## Mean nearest-neighbour distance and surface energy of films with (11-20) faces

Each row is one of 13 films with (11-20) faces, with its calculated mean nearest-neighbour distance and surface energy. The method was PET-MAD-S 1.6, and the program was UPET.

| crystal | crystal structure | film | mean nearest-neighbour distance (Å) | surface energy (J/m²) |
|---|---|---|---|---|
| Pb2TeSe(11-20) | R-3m | 8.9 Å | 2.91 | 0.3 |
| BaSi2(11-20) | P6/mmm | 16.4 Å | 2.73 | 0.4 |
| CaAgAs(11-20) | P6_3/mmc | 4.4 Å | 2.72 | 0.9 |
| GaInBiAs(11-20) | R3m | 8.9 Å | 2.56 | 0.5 |
| ZnHgSe2(11-20) | R3m | 8.3 Å | 2.47 | 0.3 |
| ZnCdSe2(11-20) | P3m1 | 4.1 Å | 2.43 | 0.3 |
| GaAlP2(11-20) | P3m1 | 5.8 Å | 2.32 | 0.9 |
| WN(11-20) | WC type | 7.1 Å | 2.12 | 2.0 |
| Mo2C(11-20) | P-3m1 | 7.7 Å | 2.06 | 3.1 |
| LiMoO2(11-20) | R-3m | 4.1 Å | 1.99 | 1.8 |
| Al4C3(11-20) | R-3m | 5.0 Å | 1.94 | 2.1 |
| CoPdO2(11-20) | R-3m | 7.0 Å | 1.88 | 2.0 |
| WSiC2(11-20) | R3m | 4.7 Å | 1.86 | 2.4 |

Where the mean nearest-neighbour distance is larger, the surface energy is mostly lower. CaAgAs(11-20) and ZnCdSe2(11-20) go against this. CaAgAs(11-20) has the larger mean nearest-neighbour distance (2.72 Å against 2.43 Å) but the higher surface energy (0.9 J/m² against 0.3 J/m²). The 3 crystals that contain carbon have a mean surface energy of 2.5 J/m². The others average 0.9 J/m².